The table lists 8 films with (111) faces with their mean nearest-neighbour distance and surface energy. We calculate all values with PET-OMat-S in UPET 0.3.1.

```
crystal,crystal structure,film,mean nearest-neighbour distance (Å),surface energy (J/m²)
Ba(111),fcc,14.3 Å,4.449,0.184
SrF2(111),fluorite,13.5 Å,2.523,0.356
CeAl3(111),Cu3Au type,14.9 Å,2.964,0.956
Cu(111),fcc,16.5 Å,2.551,1.422
YB6(111),Pm-3m,11.7 Å,1.802,1.434
GaFe3(111),Cu3Au type,8.3 Å,2.526,1.817
Ni(111),fcc,10.2 Å,2.462,2.045
Co(111),fcc,8.0 Å,2.436,2.062
```

The mean nearest-neighbour distance and the surface energy tend to move in opposite directions. A larger mean nearest-neighbour distance usually goes with a lower surface energy. An exception is Cu(111) against SrF2(111): Cu(111) has the larger mean nearest-neighbour distance of the two (2.551 Å against 2.523 Å), yet its surface energy of 1.422 J/m² is higher than that of SrF2(111) (0.356 J/m²). YB6(111) shows the smallest mean nearest-neighbour distance, 1.802 Å. Ba(111) shows the largest, 4.449 Å. The mean nearest-neighbour distance of SrF2(111) is 2.523 Å. The mean nearest-neighbour distance of Cu(111) is 2.551 Å, nearly the same. Yet the surface energy is 0.356 J/m² for SrF2(111) and 1.422 J/m² for Cu(111).